Memo on density of states near the Fermi level and maximum atomic spin moment of crystals that contain chlorine

Below are the density of states near the Fermi level and maximum atomic spin moment for 10 crystals that contain chlorine. All values come from r2SCAN+rVV10 calculations that I ran in VASP. I did not relax the structures in this step. They had been relaxed with rev-vdW-DF2 beforehand.

```
crystal     structure  DOS within 0.2 eV of the Fermi level (states/eV per atom)  max. spin moment of an atom (μB)
MoSnCl4          P2/m                                                      0.149                             1.918
Fe2PCl           P4mm                                                      0.524                             2.586
CrRuBr3Cl3         R3                                                      0.645                             2.964
CrAsCl           P3m1                                                      0.739                             3.455
FeCl2       CdI2 type                                                      0.696                             3.608
FeCl2           P-3m1                                                      0.698                             3.608
FeCl2            R-3m                                                      0.697                             3.608
CrSbCl           P3m1                                                      0.481                             3.670
Cr2TeCl2O        Pmm2                                                      0.491                             3.724
CrFeCl4            Cm                                                      0.486                             3.732
```

Comparing maximum atomic spin moment with density of states near the Fermi level across these crystals gives no recognisable trend. The density of states near the Fermi level ranges from 0.149 states/eV per atom for MoSnCl4 to 0.739 states/eV per atom for CrAsCl.